**Crystals with the spinel structure compared by density, formation energy and lattice parameter a**

These 10 crystals with the spinel structure are listed with their density, formation energy and lattice parameter a, which we calculated with PBEsol in VASP. The formula alone gives the mean atomic mass. It does not depend on the calculations.

| crystal | mean atomic mass (u) | density (g/cm³) | formation energy (eV/atom) | a (Å) |
|---|---|---|---|---|
| Sc2ZnS4 | 40.50 | 3.35 | -1.628 | 10.401 |
| Cr2CuS4 | 42.25 | 4.33 | -0.663 | 9.684 |
| Co2CuS4 | 44.24 | 5.06 | -0.527 | 9.330 |
| SiSn2N4 | 45.93 | 6.69 | -0.181 | 8.612 |
| Sc2CdS4 | 47.22 | 3.61 | -1.591 | 10.679 |
| In2NiS4 | 59.51 | 4.96 | -0.432 | 10.372 |
| Co2NiSe4 | 70.35 | 7.11 | -0.399 | 9.726 |
| Y2ZnSe4 | 79.87 | 5.07 | -1.495 | 11.354 |
| Zr2CuSe4 | 80.27 | 5.94 | -1.118 | 10.790 |
| CuRh2Te4 | 111.40 | 7.95 | -0.338 | 10.923 |

- Sort by density and the formation energy mostly climbs along, though a few crystals step out of line.
- The trend fails for Zr2CuSe4 and In2NiS4. Zr2CuSe4 leads in density, 5.94 g/cm³ to 4.96 g/cm³, and yet its formation energy of -1.118 eV/atom is lower than the -0.432 eV/atom of In2NiS4.
- The highest formation energy belongs to SiSn2N4, at -0.181 eV/atom, and the lowest formation energy to Sc2ZnS4, at -1.628 eV/atom.